Calculated values of band gap, volume per atom and density for 7 crystals that contain tin follow. Method: PBE+U, program: VASP 6.6.1.

```
crystal     structure  band gap (eV)  volume per atom (Å³)  density (g/cm³)
BaTi2SnO6      P4/mmm            2.0                13.011             5.71
Sr2TiSnO6       Fm-3m            3.0                13.242             5.49
Si2GeSnO8       P-4m2            3.1                21.067             2.47
BaZr2SnO6      P4/mmm            3.0                14.858             5.97
BaHf2SnO6      P4/mmm            3.1                14.489             8.13
BaTiSnPbO6      F-43m            2.7                13.605             7.41
TiSi2SnO8          Pm            1.8                 9.871             4.92
```

Crystals with a larger volume per atom mostly have a larger band gap as well. BaZr2SnO6 and BaHf2SnO6 go against this: BaZr2SnO6 has the larger volume per atom (14.858 Å³ against 14.489 Å³), yet its band gap is smaller, 3.0 eV against 3.1 eV.

Mean volume per atom: 12.432 Å³ for the 4 entries that contain titanium, 16.805 Å³ for the rest. The series BaTi2SnO6 13.011 Å³, BaZr2SnO6 14.858 Å³, BaHf2SnO6 14.489 Å³ shows the volume per atom going up and down along the group.